Summary of density, volume per atom, formation energy and band gap for crystals that contain yttrium

Below are 13 crystals that contain yttrium. Their density, volume per atom, formation energy and band gap were calculated using PBEsol as implemented in SIESTA.

| crystal | structure | density (g/cm³) | volume per atom (Å³) | formation energy (eV/atom) | band gap (eV) |
|---|---|---|---|---|---|
| LuYO3 | P2_1/m | 8.018 | 12.9 | −3.698 | 4.1 |
| LaYTaNbO8 | P2 | 6.785 | 12.8 | −3.363 | 3.4 |
| YTaO4 | Cmmm | 7.045 | 13.1 | −3.296 | 2.6 |
| KYO2 | R-3m | 4.217 | 15.8 | −2.975 | 4.0 |
| YBi2IO4 | P4/mmm | 7.892 | 18.4 | −2.035 | 1.3 |
| YSc4InN6 | C2/m | 5.386 | 12.0 | −1.875 | 0.7 |
| YSc2Al2N5 | R3m | 4.702 | 10.7 | −1.847 | 0.2 |
| Y2PBr2Cl | P4/mmm | 4.082 | 27.4 | −1.815 | 0.0 |
| Y2Au2S3O | Pm | 6.989 | 20.3 | −1.496 | 1.7 |
| YGa3Ni | Cmmm | 6.702 | 17.7 | −0.527 | 0.0 |
| YZnSn | Imma | 7.042 | 21.5 | −0.480 | 0.0 |
| YCu | Pnma | 6.144 | 20.6 | −0.209 | 0.0 |
| YAg3B | Pm-3m | 8.087 | 17.4 | 0.056 | 0.0 |

Crystals with a higher formation energy tend to have a smaller band gap. Not every pair fits. Y2Au2S3O has a formation energy of −1.496 eV/atom and YSc4InN6 one of −1.875 eV/atom, yet the band gap of Y2Au2S3O (1.7 eV) is larger than that of YSc4InN6 (0.7 eV).